## Surface energy and work function in a set of films that contain copper

For this report, the surface energy and work function of 16 films that contain copper were calculated with LDA using SIESTA 5.4.2, and the results are collected in the following table.

```
crystal       crystal structure    film  surface energy (J/m²)  work function (eV)
Ni2Cu5(001)                C2/m  14.9 Å                  2.823                4.84
CuSn(10-10)           NiAs type  14.3 Å                  1.242                4.39
MgCuO2(001)            I4_1/amd   4.5 Å                  0.827                5.11
Ca2CuO3(001)               Immm  18.1 Å                  1.126                2.73
CuO(101)               P4_2/mmc  12.6 Å                  1.145                5.77
Al4CuRu(100)               I422   6.0 Å                  2.057                4.23
Cu2AgSn(010)             P2_1/m   8.7 Å                  1.255                4.75
CoCu(11-20)             WC type   7.4 Å                  2.899                4.59
Cu3Au(111)           Cu3Au type   8.6 Å                  1.917                5.18
NiCu(110)                P4/mmm   3.4 Å                  2.893                5.02
TiCu(001)                P4/nmm   5.8 Å                  3.292                3.55
AlCu(010)                  C2/m   6.0 Å                  1.729                4.74
CuAuSn(001)              I4/mmm   6.4 Å                  0.988                4.61
Cu4Pt(10-11)               R-3m   9.0 Å                  2.420                4.94
CuBiSeO(100)             P4/nmm   5.8 Å                  0.883                4.25
Li2CuO2(010)               Immm   3.6 Å                  0.905                3.24
```

For these crystals, the surface energy and the work function vary without any clear connection to each other. Taking only the 5 crystals that contain oxygen, the mean surface energy is 0.977 J/m², while for the remaining crystals it is 2.138 J/m².